This table collects calculated density, volume per atom and net spin moment per atom for 6 crystals of space group Cm. The calculations used PBE and were carried out in SIESTA 5.4.2. Unlike the other columns, the mean atomic mass follows from the formula alone.

```
crystal      mean atomic mass (u)  density (g/cm³)  volume per atom (Å³)  net moment per atom (μB)
Cs2Fe2I3Cl3                  86.5            4.113                  34.9                       0.8
Ta2AlCo8Ir                   87.7           11.778                  12.4                       0.6
Cd2FeAgTe4                  112.4            5.591                  33.4                       0.5
NaLiVO2                      22.6            2.971                  12.6                       0.0
TiCrCN                       31.5            5.580                   9.4                       0.0
ZnCoO2                       39.1            5.346                  12.1                       0.0
```

As a rule, the mean atomic mass rises as the density rises, although individual crystals deviate. Compare TiCrCN and Cs2Fe2I3Cl3: the density is 5.580 g/cm³ for TiCrCN and 4.113 g/cm³ for Cs2Fe2I3Cl3, so TiCrCN has the higher density. Its mean atomic mass is nevertheless lower, at 31.5 u against 86.5 u. With a volume per atom of 34.9 Å³, the atoms of Cs2Fe2I3Cl3 occupy more space than those of TiCrCN, which need 9.4 Å³. This outweighs their larger mass and makes Cs2Fe2I3Cl3 the less dense crystal.